## Calculated substitution energy, density of states near the Fermi level and distance to the site's neighbours for oxygen-doped crystals that contain nitrogen

The substitution energy, density of states near the Fermi level and distance to the site's neighbours of 11 oxygen-doped crystals that contain nitrogen were computed at the PBE level with VASP. The table below collects the results.

| crystal | crystal structure | defect | substitution energy (eV) | DOS within 0.4 eV of the Fermi level (states/eV per atom) | mean distance to neighbours (Å) |
|---|---|---|---|---|---|
| ZrHfN2 | P-6m2 | O-doped, cell of 36 atoms | −1.564 | 0.266 | 2.32 |
| HfWN2 | P-6m2 | O-doped, cell of 36 atoms | −0.426 | 0.399 | 2.35 |
| HfTi2N3 | P-3m1 | O-doped, cell of 24 atoms | −1.376 | 0.394 | 2.27 |
| Zr4HfN5 | I4/m | O-doped, cell of 40 atoms | −1.310 | 0.339 | 2.37 |
| Zr2CN | P4/mmm | O-doped, cell of 32 atoms | −1.752 | 0.261 | 2.40 |
| TaMoN2 | P6_3/mmc | O-doped, cell of 32 atoms | −1.107 | 0.271 | 2.29 |
| Ta2NbN3 | P-6m2 | O-doped, cell of 24 atoms | −0.643 | 0.110 | 2.26 |
| Ti3CN2 | P-3m1 | O-doped, cell of 24 atoms | −1.721 | 0.393 | 2.21 |
| ZrMoN2 | P-6m2 | O-doped, cell of 36 atoms | −1.511 | 0.526 | 2.42 |
| Ta2AlMoN2 | P4mm | O-doped, cell of 24 atoms | −1.041 | 0.545 | 2.30 |
| In2AsN | R3m | O-doped, −2% biaxial strain in the (0001) plane, cell of 28 atoms | −2.369 | 0.249 | 2.34 |

At 2.42 Å, O-doped ZrMoN2 showed the largest distance to the site's neighbours of the table. O-doped Ti3CN2 showed the smallest distance to the site's neighbours, at 2.21 Å. No clear relation between distance to the site's neighbours and substitution energy was seen in this table. The 4 crystals that contain zirconium had a mean distance to the site's neighbours of 2.38 Å, the others one of 2.29 Å. All defects were treated as neutral. Their energies referred to atoms exchanged with the pure elements.